### Calculated band gap and lattice parameter a of crystals of space group I-4m2 that contain selenium

Here are the band gap and lattice parameter a I calculated for 6 crystals of space group I-4m2 that contain selenium, using r2SCAN+D4 as implemented in the unnamed code. The mean atomic mass in the table is not a result of the calculations but follows directly from the formula.

| crystal | band gap (eV) | a (Å) | mean atomic mass (u) |
|---|---|---|---|
| Mg2Cd3Se5 | 1.83 | 4.28 | 78.07 |
| Mg2Zn3SeS4 | 3.01 | 3.90 | 45.20 |
| Ga2AgAsSe2 | 0.40 | 3.97 | 80.03 |
| Zn3Cd2SeS4 | 1.80 | 3.94 | 62.82 |
| In2CuAsSe2 | 0.00 | 4.19 | 87.67 |
| Hg5TeSe4 | 0.00 | 4.43 | 144.64 |

The lattice parameter a ranges from 3.90 Å for Mg2Zn3SeS4 up to 4.43 Å for Hg5TeSe4. The lattice parameter a follows the mean atomic mass fairly well, in the sense that crystals whose mean atomic mass is higher mostly have a larger lattice parameter a too. Not every pair fits, though. Ga2AgAsSe2 has a mean atomic mass of 80.03 u and Mg2Cd3Se5 one of 78.07 u, so Ga2AgAsSe2 is the one with the higher mean atomic mass, and still its lattice parameter a of 3.97 Å is smaller than the 4.28 Å of Mg2Cd3Se5.

Whether all of these crystals can be made is not something these calculations can tell, and some of them exist only on paper so far.